### Calculated density of states near the Fermi level and density of crystals of space group P-6m2 that contain nitrogen

For 14 crystals of space group P-6m2 that contain nitrogen, the density of states near the Fermi level and density were calculated with PBEsol using VASP. The results are collected in the following table. The column for mean atomic mass is computed from the formula of each crystal and is independent of the method used.

| crystal | DOS within 0.2 eV of the Fermi level (states/eV per atom) | density (g/cm³) | mean atomic mass (u) |
|---|---|---|---|
| Ta4VN5 | 0.1 | 13.685 | 84.48 |
| Ta2Nb3N5 | 0.1 | 11.082 | 71.07 |
| ZnSiN2 | 0.1 | 5.021 | 30.37 |
| Nb2VN3 | 0.1 | 7.765 | 46.46 |
| Ga2CuSnN4 | 0.2 | 6.502 | 47.22 |
| ZnGeN2 | 0.2 | 6.226 | 41.51 |
| Na2BrN | 0.3 | 2.812 | 34.97 |
| TiIn2CoN4 | 0.3 | 6.314 | 49.06 |
| HfNbCN | 0.4 | 9.341 | 74.35 |
| LiVNCl | 0.5 | 3.806 | 26.83 |
| Hf2TaN3 | 0.6 | 14.252 | 96.66 |
| CrRuCN | 0.6 | 8.439 | 44.77 |
| ScV2IN2 | 0.7 | 6.141 | 50.29 |
| V3N | 1.1 | 6.242 | 41.71 |

- At the two ends of the range in density are Na2BrN, with 2.812 g/cm³, and Hf2TaN3, with 14.252 g/cm³.
- Crystals with a higher mean atomic mass tend to have a higher density as well, although the relation is not strict.
- One departure from the trend concerns ScV2IN2 and CrRuCN. With a mean atomic mass of 50.29 u, ScV2IN2 lies above CrRuCN at 44.77 u, but its density, 6.141 g/cm³, is lower than that of CrRuCN, 8.439 g/cm³.
- The lower density of ScV2IN2 compared with CrRuCN, despite its heavier atoms, follows from its volume per atom of 13.60 Å³, which exceeds the 8.81 Å³ of CrRuCN.
- The tendency likewise fails for TiIn2CoN4 relative to Nb2VN3. With values of 49.06 u and 46.46 u, the mean atomic mass of TiIn2CoN4 is higher, whereas its density (6.314 g/cm³) is lower than that of Nb2VN3 (7.765 g/cm³).
- That TiIn2CoN4 is less dense than Nb2VN3 while having heavier atoms is explained by the space these atoms take up. The volume per atom is 12.90 Å³, compared with 9.94 Å³ for Nb2VN3.
- Averaged over the 3 crystals that contain tantalum, the density is 13.006 g/cm³. For the others, the average is 6.237 g/cm³.

Calculations of this kind do not establish whether all of these crystals can be synthesised, and some of them exist only on paper.